Entries: 12 crystals of two elements. For each, phonon-limited resistivity at 300 K and bulk modulus as calculated with r2SCAN (unnamed code).

```
crystal             resistivity from phonons at 300 K (μΩ cm)  bulk modulus (GPa)
NbGe2 (P6_222)                                           59.4                 155
HfC (rock salt)                                          13.1                 246
ZrH2 (I4/mmm)                                            14.6                 138
LiAg7 (Fm-3m)                                             3.0                  91
YB2 (P6/mmm)                                             14.6                 167
YAu (CsCl type)                                          26.1                  95
CaCd (CsCl type)                                         10.8                  35
AlAg (P-3m1)                                              8.4                  99
LuAl3 (Cu3Au type)                                        6.9                  88
GaCo (CsCl type)                                          6.6                 203
NbW (CsCl type)                                           4.7                 244
V2Mo (cubic Laves)                                       19.2                 226
```

HfC has the highest bulk modulus in the table, 246 GPa. CaCd has the lowest, 35 GPa. Phonon-limited resistivity at 300 K and bulk modulus show no consistent trend here.